### Computed density, volume per atom and band gap of crystals of space group R-3m that contain sulfur

For 6 crystals of space group R-3m that contain sulfur, PBEsol calculations in VASP 6.6.1 yield the density, volume per atom and band gap shown in the table.

| crystal | density (g/cm³) | volume per atom (Å³) | band gap (eV) |
|---|---|---|---|
| Sr2SeS | 4.21 | 28.245 | 2.1 |
| CoCu5S8 | 4.81 | 15.629 | 0.0 |
| Pb4SeS3 | 7.91 | 26.330 | 0.2 |
| HfSn3S8 | 4.77 | 22.961 | 0.6 |
| Co3Sn2S2 | 7.57 | 14.982 | 0.0 |
| Sr4Se3S | 4.43 | 29.031 | 2.0 |

In general, where the band gap is larger, the volume per atom is larger too. One exception is Sr2SeS compared with Sr4Se3S. Its band gap is larger (2.1 eV against 2.0 eV), while its volume per atom is smaller (28.245 Å³ against 29.031 Å³). Averaged over the 3 crystals that contain selenium, the band gap is 1.4 eV. The other crystals average 0.2 eV.